We calculated the elastic constant C44, mean nearest-neighbour distance and shear modulus of 13 crystals that contain niobium with r2SCAN, using VASP 6.6.1. The results are listed below.

```
crystal,structure,C44 (GPa),mean nearest-neighbour distance (Å),shear modulus (GPa)
NbO,Pm-3m,124.91,2.1087,159.3
Rb2NbSbO6,Fm-3m,118.66,2.1786,130.0
SrNbO3,cubic perovskite,67.20,2.1866,90.1
LaNbO3,cubic perovskite,11.79,2.1926,36.0
Nb4CN3,Pm-3m,118.26,2.2142,160.4
NbN,WC type,226.85,2.2460,226.9
NbS,I4_1md,101.01,2.5122,102.3
NbSi2,P6_422,144.95,2.5746,152.7
NbFeBi,half-Heusler,43.63,2.6181,62.6
NbAlRu2,Heusler,129.13,2.6654,133.9
NbAlCuPt,F-43m,69.12,2.6918,33.7
NbSiBi,P4/nmm,97.50,2.7437,85.1
NbCd3,Cu3Au type,67.13,3.0260,52.6
```

Compared pair by pair, the crystal whose shear modulus is higher usually has the higher elastic constant C44 too. Nb4CN3 and NbAlRu2 run counter to this tendency. The shear modulus of Nb4CN3 (160.4 GPa) exceeds that of NbAlRu2 (133.9 GPa), whereas the elastic constant C44 of Nb4CN3 (118.26 GPa) is lower than that of NbAlRu2 (129.13 GPa). The elastic constant C44 is highest for NbN, at 226.85 GPa, and lowest for LaNbO3, at 11.79 GPa.